### Notes on shear modulus and bulk modulus in crystals of space group P4/mmm

Table of shear modulus and bulk modulus, calculated with PET-OMat-S in UPET, covering 13 crystals of space group P4/mmm. Mean atomic masses were taken from the formulae and are not outputs of the runs.

```
crystal   shear modulus (GPa)  mean atomic mass (u)  bulk modulus (GPa)
PdIr                      117                   149                 250
Li3Sb                      19                    36                  33
Ta2NbRu3                   72                   126                 223
NbMo                       59                    94                 208
MgCdO2                     63                    42                 134
Mn4Co3Pt                   79                    74                 204
LaSnPb2                    18                   168                  47
Ti2NiMo                    40                    63                 157
Ti3NbCu2                   23                    61                 122
NiAg                       45                    83                 132
Nb6PdPt                    50                   107                 184
AlGeAsSe                   42                    63                  71
TaMoN2                     84                    76                 326
```

The highest bulk modulus in the table is that of TaMoN2 (326 GPa), the lowest that of Li3Sb (33 GPa). On the whole, crystals with a higher bulk modulus also have a higher shear modulus, though not without exception. Ti2NiMo goes against this: its bulk modulus is higher than that of NiAg (157 GPa against 132 GPa), yet its shear modulus of 40 GPa is lower than the 45 GPa of NiAg. Nb6PdPt and MgCdO2 likewise break the pattern. Although the bulk modulus of Nb6PdPt is higher (184 GPa against 134 GPa), its shear modulus is lower (50 GPa against 63 GPa).